# Crystals that contain silicon: band gaps

This table gives 17 crystals that contain silicon with their band gaps, calculated in CP2K 2026.2 with PBE+D3. Relaxation of the structures was done earlier, with r2SCAN. Mean atomic mass is taken from the formula alone.

```
crystal       structure  mean atomic mass (u)  band gap (eV)
Zn2SiSnN4            Pc                    42          1.720
CdSiGeSnO7           P1                    40          2.419
NaAlSi2O6          C2/c                    20          5.566
SiGeO4           P2_1/c                    27          2.977
SiC                P3m1                    20          1.879
CdSi2SnO7            C2                    36          2.899
SiO2             P6_422                    20          6.444
Si3SnO8              P2                    28          3.748
K2SiF6            Fm-3m                    24          7.705
SiO2             P3_221                    20          5.888
Si2GeSn             R3m                    62          0.000
SiGeO4             P2_1                    27          4.202
SiSn3O8              P2                    43          1.654
SiO2               Pbcn                    20          5.640
SnSiO4             Pnc2                    35          2.511
Si6GeC5            P31m                    25          1.624
Zn4SiGeSn2N8         P1                    44          1.427
```

Band gap tends to be smaller where mean atomic mass is higher. One exception: the mean atomic mass of SiGeO4 (P2_1) is higher than that of SiC, 27 u against 20 u, yet its band gap, 4.202 eV, is larger than 1.879 eV. Band gap averages 2.047 eV over the 8 crystals that contain tin and 4.658 eV over the remaining ones. Band gaps calculated with PBE+D3 usually come out smaller than measured.